Calculations with HSEsol, performed in VASP, provide the band gaps of the 11 crystals that contain antimony tabulated below. The crystal structures had been relaxed with PBE+D3(BJ) beforehand. Unlike the other columns, the mean atomic mass is derived from the formula alone and not from the calculations.

```
crystal,band gap (eV),mean atomic mass (u)
BiSbSe2I2 (P2_1/m),1.78,123.75
Sb2Te3 (Pnma),0.65,125.26
Bi3SbTe4Se2 (Cm),0.53,141.70
BiSbTe2Se (R3m),0.43,132.98
Bi3SbTe6 (Pm),0.42,151.43
Sb2TeSe2 (R-3m),0.35,105.81
Bi2SbAsTe3Se3 (Pm),0.27,123.44
NbSbI4Cl4 (Pmmm),0.00,86.41
AuSbSe2 (P4mm),0.00,119.17
SiPbSb2 (R3m),0.00,119.70
AuSbS2 (P4mm),0.00,95.71
```

With a mean atomic mass of 123.75 u, BiSbSe2I2 is nearly matched by Bi2SbAsTe3Se3 (123.44 u) in this respect, yet the band gap differs markedly, being 1.78 eV for BiSbSe2I2 and 0.27 eV for Bi2SbAsTe3Se3. The mean atomic mass and the band gap show a broad tendency to go together. Crystals with a higher mean atomic mass mostly also have a larger band gap. The trend does not hold for all pairs. The mean atomic mass of Bi3SbTe6 is higher than that of BiSbSe2I2 (151.43 u against 123.75 u), but its band gap is smaller (0.42 eV against 1.78 eV). For the rest of the table the mean band gap is 0.17 eV, whereas for the 5 crystals that contain bismuth it is 0.69 eV.